### Calculated elastic constant C12, shear modulus and minimum direct gap of crystals that contain copper

Using SIESTA with vdW-DF-cx, we computed the elastic constant C12, shear modulus and minimum direct gap for a set of 6 crystals that contain copper, listed in the table that follows.

| crystal | C12 (GPa) | shear modulus (GPa) | minimum direct gap (eV) |
|---|---|---|---|
| ScCuSe2 (R-3m) | 26.51 | 11 | 1.55 |
| Al3CuP2Te2 (P-4m2) | 34.45 | 31 | 0.65 |
| Al3CuP2Se2 (P-4m2) | 37.52 | 33 | 0.97 |
| Ba2CuO2F (R-3m) | 52.35 | 13 | 2.39 |
| CuScO2 (R-3m) | 69.92 | 46 | 2.34 |
| TiZnCu2S4 (I-42m) | 85.48 | 17 | 0.87 |

Ba2CuO2F stands out with the largest minimum direct gap in the table (2.39 eV), and Al3CuP2Te2 has the smallest minimum direct gap (0.65 eV). Across this set, knowing the elastic constant C12 of a crystal says little about its minimum direct gap.